Computed values: lattice parameter b, Fermi velocity and mean nearest-neighbour distance of crystals of space group C2/m

The table below lists the lattice parameter b, Fermi velocity and mean nearest-neighbour distance of 6 crystals of space group C2/m, all calculated with PBE+D3(BJ) in VASP.

| crystal | b (Å) | mean Fermi velocity (×10⁵ m/s) | mean nearest-neighbour distance (Å) |
|---|---|---|---|
| InSn | 3.39 | 13.0 | 3.30 |
| InAg | 3.48 | 12.0 | 2.87 |
| InSb | 3.93 | 11.7 | 3.22 |
| Te | 4.42 | 9.0 | 3.13 |
| AuSe | 3.75 | 5.1 | 2.48 |
| CuBr2 | 3.48 | 3.6 | 2.42 |

Among these crystals, InSn has the highest Fermi velocity (13.0 ×10⁵ m/s). The lowest value, 3.6 ×10⁵ m/s, is found for CuBr2. One trend stands out: when the mean nearest-neighbour distance is larger, the Fermi velocity is in most cases higher too.

Not every pair follows it. Compare InSb and InAg: the mean nearest-neighbour distance of InSb is 3.22 Å, that of InAg is 2.87 Å, but for the Fermi velocity we find 11.7 ×10⁵ m/s for InSb and 12.0 ×10⁵ m/s for InAg, so the Fermi velocity of InSb is lower. On average, the Fermi velocity is 12.2 ×10⁵ m/s for the 3 crystals that contain indium and 5.9 ×10⁵ m/s for the remaining ones.